The following table gives the longitudinal speed of sound and mean nearest-neighbour distance of 9 crystals of space group Pm-3m. Every value in it was calculated with PBE in VASP.

\begin{tabular}{lrr}
\hline
crystal & longitudinal speed of sound (km/s) & mean nearest-neighbour distance (Å) \\
\hline
Pb4TeS3 & 3.365 & 3.08 \\
Ga3InN4 & 6.811 & 2.21 \\
LiNi3C & 6.132 & 2.03 \\
MgSn3Se4 & 4.002 & 2.98 \\
Ca3SnO & 5.578 & 2.63 \\
Sr4SeS3 & 4.808 & 3.06 \\
HfTa3C4 & 6.582 & 2.26 \\
Ce3ZrO8 & 6.500 & 2.29 \\
K3TlCl4 & 3.140 & 3.21 \\
\hline
\end{tabular}

I find the largest mean nearest-neighbour distance for K3TlCl4, at 3.21 Å, and the smallest for LiNi3C, at 2.03 Å. As a rough rule, the larger the mean nearest-neighbour distance, the lower the longitudinal speed of sound, with some exceptions. Not every pair fits. For HfTa3C4 and LiNi3C the mean nearest-neighbour distance is 2.26 Å and 2.03 Å, the longitudinal speed of sound 6.582 km/s and 6.132 km/s, so HfTa3C4 has the higher longitudinal speed of sound in spite of its larger mean nearest-neighbour distance.